Below are calculated values of density and volume per atom for 12 crystals that contain cobalt. The calculations used PBE in the unnamed code. Mean atomic masses are taken from the formulas.

```
crystal	structure	mean atomic mass (u)	density (g/cm³)	volume per atom (Å³)
La2FeCo2C	Immm	77.26	7.1	18.1
Al4Co	P4/nbm	33.37	3.4	16.1
AlCo	rock salt	42.96	5.2	13.7
FeCo4	P3m1	58.32	8.9	10.9
Fe3CoGe4	R3	64.62	8.5	12.6
GaCo	rock salt	64.33	7.7	13.8
FeCo2	P-6m2	57.90	8.6	11.2
GaCo	CsCl type	64.33	8.9	12.0
Cr3Co	Cu3Au type	53.73	7.9	11.3
Co5Ru	P-62m	65.96	9.7	11.3
FeCo5	P-62m	58.42	8.8	11.0
CoCl3	ReO3 type	41.32	2.7	25.3
```

In this table, the density tends to be lower where the volume per atom is larger. Compare GaCo (CsCl type) with FeCo2. The volume per atom of GaCo (CsCl type) is larger, at 12.0 Å³ versus 11.2 Å³. Its density, at 8.9 g/cm³ versus 8.6 g/cm³, is higher all the same. The mean atomic mass of GaCo (CsCl type) is 64.33 u. For FeCo2 it is 57.90 u. This is why GaCo (CsCl type) is the denser of the two despite its larger volume per atom. Density is mean atomic mass divided by volume per atom. Of all entries, Co5Ru shows the highest density (9.7 g/cm³). The lowest density belongs to CoCl3 (2.7 g/cm³).